### Density of states near the Fermi level, work function and net spin moment per atom across films that contain nickel

The table below lists density of states near the Fermi level, work function and net spin moment per atom for 16 films that contain nickel. All values were calculated with PBEsol in SIESTA 5.4.2. Before these calculations, the structures were relaxed with PBE.

```
crystal            crystal structure                     film  DOS within 0.2 eV of the Fermi level (states/eV per atom)  work function (eV)  net moment per atom (μB)
Ni3Pt(100)                      C2/m                    4.2 Å                                                      1.949                5.29                      0.67
Fe2NiRu(110)                  P4/mmm                    6.3 Å                                                      1.546                4.71                      1.89
CoNiRu(11-20)                   P3m1                    6.5 Å                                                      1.538                4.32                      0.80
CoNiSi(110)             half-Heusler                    5.7 Å                                                      1.472                4.44                      0.49
FeNi6Pt(111)                       –   8 Å, Fe at the surface                                                      1.425                4.80                      0.94
Fe3CoNi2(010)                   C2/m                    3.6 Å                                                      1.393                4.45                      2.00
Co2Ni2AuPt(001)                    –  13 Å, Au at the surface                                                      1.311                4.94                      0.90
FeNi3Pt2(110)                      –  12 Å, Fe at the surface                                                      1.309                4.27                      1.00
CoNiPt(001)                        –  13 Å, Pt at the surface                                                      1.275                4.97                      0.99
MnNi3(111)                Cu3Au type                    4.1 Å                                                      1.210                4.59                      1.38
FeNi3(100)                    I4/mmm                    7.1 Å                                                      1.163                4.49                      1.24
AlCo2Ni2Pt(001)                    –  13 Å, Al at the surface                                                      1.162                4.63                      0.76
Fe3Ni2(100)                     C2/m                   11.6 Å                                                      1.059                4.44                      1.89
CoNi2Cu3(110)                   Pmmm                    4.1 Å                                                      0.950                5.02                      0.50
Al6Co5Ni5Cu4(110)                  –  10 Å, Cu at the surface                                                      0.757                4.66                      0.15
Fe3Co2Ni(110)                 P4/mmm                    8.1 Å                                                      0.710                4.68                      2.11
```

For density of states near the Fermi level, Ni3Pt(100) is at the top with 1.949 states/eV per atom. Fe3Co2Ni(110) is at the bottom with 0.710 states/eV per atom. Density of states near the Fermi level and net spin moment per atom don't seem to be related here in any clear way. With 1.546 states/eV per atom and 1.538 states/eV per atom, Fe2NiRu(110) and CoNiRu(11-20) are close in density of states near the Fermi level. In net spin moment per atom they are not, at 1.89 μB against 0.80 μB.